### Table of crystals of space group P4/mmm with volume per atom, density and maximum atomic spin moment

Below are volume per atom, density and maximum atomic spin moment for 12 crystals of space group P4/mmm. All numbers come from our own PBEsol calculations in VASP.

<table>
<tr><th>crystal</th><th>volume per atom (Å³)</th><th>density (g/cm³)</th><th>max. spin moment of an atom (μB)</th></tr>
<tr><td>BaMnAu2</td><td>22.0</td><td>11.08</td><td>3.952</td></tr>
<tr><td>LiMg14MnO16</td><td>9.3</td><td>3.68</td><td>3.617</td></tr>
<tr><td>Mn3NiN</td><td>10.2</td><td>7.74</td><td>3.243</td></tr>
<tr><td>Fe3Co2Ni</td><td>11.0</td><td>8.69</td><td>2.694</td></tr>
<tr><td>KCoF3</td><td>13.0</td><td>3.96</td><td>2.633</td></tr>
<tr><td>FeCo2Cu</td><td>10.8</td><td>9.11</td><td>2.622</td></tr>
<tr><td>MnGa2Ru</td><td>13.2</td><td>9.30</td><td>2.496</td></tr>
<tr><td>MnFe6Co</td><td>10.8</td><td>8.60</td><td>2.266</td></tr>
<tr><td>Sr2RuBiO6</td><td>13.9</td><td>6.92</td><td>1.410</td></tr>
<tr><td>BaCoCO2</td><td>12.4</td><td>6.46</td><td>0.784</td></tr>
<tr><td>Sr2AlNiO6</td><td>10.8</td><td>5.47</td><td>0.207</td></tr>
<tr><td>Hf5Co4Ni</td><td>15.0</td><td>13.12</td><td>0.002</td></tr>
</table>

The maximum atomic spin moment is largest for BaMnAu2 (3.952 μB) and smallest for Hf5Co4Ni (0.002 μB). We find no clear link between the maximum atomic spin moment and the volume per atom for these crystals. Among these crystals, 5 contain manganese. Their maximum atomic spin moment averages 3.115 μB, while the rest average 1.479 μB.